## Crystals of space group I4/mmm that contain carbon compared by elastic constant C44 and mean nearest-neighbour distance

The elastic constant C44 and mean nearest-neighbour distance listed here for 9 crystals of space group I4/mmm that contain carbon are calculated values (PET-MAD-S 1.6, UPET 0.3.1).

```
crystal,C44 (GPa),mean nearest-neighbour distance (Å)
Zr2Ta3C5,114.03,2.2345
Zr3Nb2C5,140.39,2.2662
Hf2Ta3C5,106.68,2.2380
TiTa2W2C5,126.42,2.1628
Ti2Ta3C5,122.28,2.1708
Ta3NbC4,88.16,2.2228
Tl2BC2,15.65,1.8824
Ti2NbCN2,125.60,2.1363
Zr2HfCN2,122.20,2.2859
```

A plot of elastic constant C44 against mean nearest-neighbour distance for these crystals would show scatter rather than a trend. The series Ti2Ta3C5 2.1708 Å, Zr2Ta3C5 2.2345 Å, Hf2Ta3C5 2.2380 Å shows the mean nearest-neighbour distance increasing steadily as the changing element moves down its group. The mean nearest-neighbour distance is largest for Zr2HfCN2 (2.2859 Å) and smallest for Tl2BC2 (1.8824 Å).